**Crystals of space group P4/mbm: volume per atom and net spin moment per atom**

The table below lists volume per atom and net spin moment per atom for 10 crystals of space group P4/mbm, calculated with PBE+U in VASP.

| crystal | volume per atom (Å³) | net moment per atom (μB) |
|---|---|---|
| Cs2RbFeF5 | 23.84 | 0.444 |
| Eu2Ga10RuOs2 | 17.86 | 0.935 |
| Eu2Ni5C3 | 13.86 | 1.393 |
| Gd5Ge2B8 | 14.84 | 2.385 |
| Eu2Pt2Sn | 24.87 | 2.832 |
| Eu2CdCu2 | 25.48 | 2.906 |
| Gd2Au2Sn | 24.60 | 2.912 |
| Gd2CdNi2 | 20.63 | 2.927 |
| Gd2CdPt2 | 23.03 | 2.960 |
| Gd2CdPd2 | 23.06 | 2.990 |

Of all entries, Eu2CdCu2 has the largest volume per atom (25.48 Å³) and Eu2Ni5C3 the smallest (13.86 Å³). Within this set, the net spin moment per atom gives no clear indication of the volume per atom. The series Gd2CdNi2 20.63 Å³, Gd2CdPd2 23.06 Å³, Gd2CdPt2 23.03 Å³ replaces one element by the next heavier member of its group each time. The volume per atom does not change in one direction along it.